The table lists the formation energy and density of 9 crystals of three elements, calculated with LDA in CP2K. The mean atomic mass is not a calculated result. It follows directly from the formula.

| crystal | mean atomic mass (u) | formation energy (eV/atom) | density (g/cm³) |
|---|---|---|---|
| Al5GaAs6 (Pmm2) | 55 | -0.4688 | 4.06 |
| Al5Sb4As (R3m) | 70 | -0.2358 | 4.26 |
| Ga4AsP3 (R3m) | 56 | -0.3953 | 4.56 |
| Ga4As3P (P-43m) | 67 | -0.3504 | 5.15 |
| GeAsSe (Pnna) | 76 | -0.1265 | 5.25 |
| Ge5SnN8 (Pm) | 42 | -0.3553 | 5.62 |
| In3SbAs2 (P3m1) | 103 | -0.1565 | 5.75 |
| In3Sb2As (Imm2) | 110 | -0.1341 | 5.80 |
| NaBiO2 (P6_3/mmc) | 66 | -1.1524 | 5.92 |

Of all entries, GeAsSe has the highest formation energy (-0.1265 eV/atom) and NaBiO2 the lowest formation energy (-1.1524 eV/atom). There is a tendency for the formation energy to be higher when the mean atomic mass is higher.

The tendency does not hold for NaBiO2 and Ge5SnN8. Although NaBiO2 has a higher mean atomic mass (66 u against 42 u), its formation energy of -1.1524 eV/atom is lower than the -0.3553 eV/atom of Ge5SnN8. With a mean atomic mass of 67 u for Ga4As3P and 66 u for NaBiO2, the two are close, yet their formation energies differ: -0.3504 eV/atom against -1.1524 eV/atom. For the 3 entries that contain antimony, the mean formation energy comes to -0.1755 eV/atom. The other entries average -0.4748 eV/atom.